**Calculated gap between filled and empty levels and outward shift of the neighbours of point defects in crystals that contain titanium**

Listed below are gap between filled and empty levels and outward shift of the neighbours of 10 point defects in crystals that contain titanium. Every value was calculated with r2SCAN using VASP 6.6.1.

```
crystal     crystal structure                                             defect  gap between filled and empty levels (eV)  mean outward shift of neighbours (Å)
Ti5SiN8                   I-4  Si-on-Ti antisite (site 1 of 2), cell of 28 atoms                                      1.40                                  -0.2
ZrHf2TiO8                Cmmm                Ti-on-Hf antisite, cell of 24 atoms                                      2.74                                  -0.1
Sr2ZrTiO6                I4/m                Ti-on-Sr antisite, cell of 30 atoms                                      0.00                                  -0.1
Zr2HfTiO8                 I-4  Hf-on-Zr antisite (8-fold site), cell of 24 atoms                                      3.82                                   0.0
TiPtSn           half-Heusler                Ti-on-Pt antisite, cell of 24 atoms                                      0.00                                   0.0
BaSr2Ti3O9              P-3m1                       Sr vacancy, cell of 29 atoms                                      0.00                                   0.0
ZrHfTi2O8                  P2  Hf-on-Ti antisite (site 1 of 2), cell of 24 atoms                                      3.56                                   0.1
HfTi3O8                    Cm  Hf-on-Ti antisite (site 3 of 3), cell of 36 atoms                                      2.87                                   0.1
TiSiC2                   P3m1         Ti vacancy (site 1 of 3), cell of 35 atoms                                      0.00                                   0.1
ZrTi2Pb3O9                 Pm         Pb vacancy (8-fold site), cell of 29 atoms                                      1.23                                   0.2
```

The 4 crystals that contain hafnium have a mean gap between filled and empty levels of 3.25 eV, the others one of 0.44 eV. No clear link between the outward shift of the neighbours and the gap between filled and empty levels can be seen here.